The following table gives calculated values for the band gaps of 9 crystals that contain sodium. The calculations were carried out in VASP with r2SCAN. These calculations start from crystal structures that had been relaxed with PBEsol. We should point out that the mean atomic mass is simply obtained from the formula and was not calculated.

<table>
<tr><th>crystal</th><th>structure</th><th>mean atomic mass (u)</th><th>band gap (eV)</th></tr>
<tr><td>NaC</td><td>I4_1/acd</td><td>17.5</td><td>3.7</td></tr>
<tr><td>NaHSe</td><td>Pbcm</td><td>34.3</td><td>3.0</td></tr>
<tr><td>NaCo2AgO4</td><td>C2/m</td><td>39.1</td><td>1.3</td></tr>
<tr><td>NaEuHfWO6</td><td>F-43m</td><td>63.3</td><td>0.0</td></tr>
<tr><td>BaNaHfBiO6</td><td>F-43m</td><td>64.4</td><td>1.8</td></tr>
<tr><td>Na3Bi</td><td>Fm-3m</td><td>69.5</td><td>0.3</td></tr>
<tr><td>NaMo3Se3</td><td>P6_3/m</td><td>78.3</td><td>0.0</td></tr>
<tr><td>NaAg2</td><td>cubic Laves</td><td>79.6</td><td>0.0</td></tr>
<tr><td>Na2LaBiSb</td><td>P4/nmm</td><td>103.1</td><td>0.0</td></tr>
</table>

There is a general tendency for the band gap to be smaller where the mean atomic mass is higher. Not every crystal fits this picture. For Na3Bi the mean atomic mass is 69.5 u, which is higher than the 63.3 u of NaEuHfWO6, but for NaEuHfWO6 the band gap is 0.0 eV, and that of Na3Bi, 0.3 eV, is larger.